Results for crystals of space group P4/mmm that contain phosphorus: minimum optical phonon frequency and lattice parameter a

For 10 crystals of space group P4/mmm that contain phosphorus I calculated the minimum optical phonon frequency and lattice parameter a with r2SCAN, using VASP, and the following table sets out the results.

| crystal | min. optical phonon at Γ (cm⁻¹) | a (Å) |
|---|---|---|
| BaPd2P2 | 84 | 4.27 |
| CsBe4P3 | 76 | 3.68 |
| CsMg4P3 | 45 | 4.37 |
| CsMg4As2P | 44 | 4.43 |
| KMg4As2P | 44 | 4.39 |
| RbMg4As2P | 43 | 4.41 |
| CsCd4P3 | 41 | 4.44 |
| Ca2MgPN | -49 | 4.76 |
| Ga2PN | -246 | 3.36 |
| InP2BrO4 | -463 | 3.51 |

I find the highest minimum optical phonon frequency for BaPd2P2, at 84 cm⁻¹, and the lowest for InP2BrO4, at -463 cm⁻¹. I can make out no clear relation between lattice parameter a and minimum optical phonon frequency in this table. Going down the group in the series KMg4As2P 44 cm⁻¹, RbMg4As2P 43 cm⁻¹, CsMg4As2P 44 cm⁻¹, the minimum optical phonon frequency does not move steadily in one direction.

Keep in mind how I read this table: any negative phonon frequency is an imaginary one, so the structure it belongs to is not stable in this form.